I calculated the mean nearest-neighbour distance and density of 10 crystals of four elements with PET-MAD-S 1.6, using UPET, and the values are collected in the table below. The mean atomic mass I list is simply worked out from the formula of each crystal.

```
crystal             mean atomic mass (u)  mean nearest-neighbour distance (Å)  density (g/cm³)
KTlPb2I6 (P4/mmm)                 141.93                                3.389            4.746
In8Te6SeS (Cmm2)                  112.20                                2.908            5.859
MgSnPb4S6 (P2/m)                   97.01                                2.838            6.458
In2GeTe2S2 (Imm2)                  88.80                                2.587            5.626
TaSiSnC (Pmm2)                     84.94                                2.143            8.387
Cs2AgBiCl6 (Fm-3m)                 79.54                                2.927            4.172
TaVSb2O10 (Cm)                     45.39                                1.862            5.725
In2H2Cl3F (Fmmm)                   44.63                                2.150            3.386
K4TaAlCl12 (R-3m)                  43.87                                2.525            2.646
Si2Ge3PbN8 (Pm)                    42.38                                1.802            5.652
```

I get the largest mean nearest-neighbour distance for KTlPb2I6 (3.389 Å) and the smallest mean nearest-neighbour distance for Si2Ge3PbN8 (1.802 Å). I see a general trend: a higher mean atomic mass usually comes with a larger mean nearest-neighbour distance. I'd point out MgSnPb4S6 and Cs2AgBiCl6 as a counterexample. MgSnPb4S6 has a mean atomic mass of 97.01 u and Cs2AgBiCl6 one of 79.54 u, while their mean nearest-neighbour distances are 2.838 Å and 2.927 Å, so the mean nearest-neighbour distance of MgSnPb4S6 is smaller.